The following table covers 6 crystals of three elements. It shows their calculated Fermi velocity and maximum atomic spin moment, obtained with PBEsol in CP2K. The crystal structures were relaxed beforehand with r2SCAN, a different method from the one used for these values.

\begin{tabular}{lrrr}
\hline
crystal & structure & mean Fermi velocity (×10⁵ m/s) & max. spin moment of an atom (μB) \\
\hline
NaFeO2 & R-3m & 1.16 & 4.2 \\
NaNiO2 & R-3m & 1.32 & 0.8 \\
NaNiO2 & C2/m & 1.40 & 0.7 \\
LiNiO2 & R-3m & 1.70 & 0.8 \\
NbCrN2 & P-6m2 & 2.17 & 0.9 \\
AlFeCo2 & Heusler & 6.22 & 2.7 \\
\hline
\end{tabular}

For the Fermi velocity, the two ends of the range are AlFeCo2 and NaFeO2. AlFeCo2 sits at the top with 6.22 ×10⁵ m/s, and NaFeO2 sits at the bottom with 1.16 ×10⁵ m/s. Knowing the maximum atomic spin moment of a crystal here tells us little about its Fermi velocity. The two are not clearly related.